# Computed effective hole mass, density and band gap of crystals of space group R3c that contain selenium

We calculated the effective hole mass, density and band gap of 7 crystals of space group R3c that contain selenium with PBEsol. The calculations were run in VASP, and the results are collected in the table below. The mean atomic mass listed here follows from the formula alone and is not an output of the calculations.

```
crystal   hole mass (mₑ)  density (g/cm³)  mean atomic mass (u)  band gap (eV)
Na3AsSe3             1.1              3.7                  54.4            1.7
Ag3SeNO3             1.4              6.6                  58.1            0.6
K3NbSe4              1.1              3.5                  65.8            1.7
Li3BiSe3             0.7              5.1                  66.7            2.0
K3SbSe4              1.2              3.7                  69.4            1.3
LiTaSe3              0.3              6.6                  85.0            0.5
Ag3AsSe3             0.3              6.8                  90.8            0.4
```

The band gap and the density tend to run in opposite directions here. Where the band gap is larger, the density is mostly lower. One exception is Li3BiSe3. Its band gap is larger than that of Na3AsSe3 (2.0 eV against 1.7 eV), yet its density is higher (5.1 g/cm³ against 3.7 g/cm³).